The following table gives the formation energy, volume per atom, minimum direct gap and density of 14 crystals that contain calcium, as calculated with LDA in Quantum ESPRESSO.

| crystal | structure | formation energy (eV/atom) | volume per atom (Å³) | minimum direct gap (eV) | density (g/cm³) |
|---|---|---|---|---|---|
| SrCaHf2O6 | Imm2 | -3.7712 | 12.76 | 4.152 | 7.555 |
| CaHfO3 | cubic perovskite | -3.5949 | 13.16 | 3.951 | 6.725 |
| SrCaTi2O6 | P4/mmm | -3.5334 | 11.26 | 1.962 | 4.711 |
| Ca2TiSnO6 | P4/mmm | -2.9482 | 11.86 | 2.465 | 4.798 |
| CaHF | half-Heusler | -2.4703 | 12.43 | 4.826 | 2.676 |
| CaSnO3 | cubic perovskite | -2.4253 | 12.64 | 3.056 | 5.432 |
| Sr3CaO8 | R-3 | -2.2150 | 14.28 | 3.044 | 4.177 |
| CaMgCl4 | P4/mmm | -2.2032 | 21.52 | 3.061 | 2.651 |
| CaMg3O8 | R-3 | -2.1153 | 9.81 | 3.444 | 3.398 |
| CaBe3O8 | R-3 | -1.8262 | 7.46 | 2.151 | 3.617 |
| Ca2PBr | R-3m | -1.7562 | 24.90 | 1.510 | 3.185 |
| Ca4SiIBr3 | P-43m | -1.3602 | 34.93 | 0.379 | 2.932 |
| CaZnSeS | P3m1 | -1.2313 | 24.89 | 1.751 | 3.611 |
| CaMg2PN | P4/mmm | -1.0137 | 15.81 | 0.328 | 2.808 |

The minimum direct gap and the formation energy tended to move in opposite directions: where the minimum direct gap was larger, the formation energy was usually lower. An exception to this tendency was CaMg3O8: its minimum direct gap was larger than that of SrCaTi2O6 (3.444 eV against 1.962 eV), yet its formation energy was higher (-2.1153 eV/atom against -3.5334 eV/atom). A further exception was CaMgCl4, which had a larger minimum direct gap than Ca2TiSnO6 (3.061 eV against 2.465 eV), yet its formation energy of -2.2032 eV/atom was higher than that of Ca2TiSnO6, at -2.9482 eV/atom. Of the crystals in the table, CaHF had the largest minimum direct gap, at 4.826 eV, and CaMg2PN the smallest, at 0.328 eV.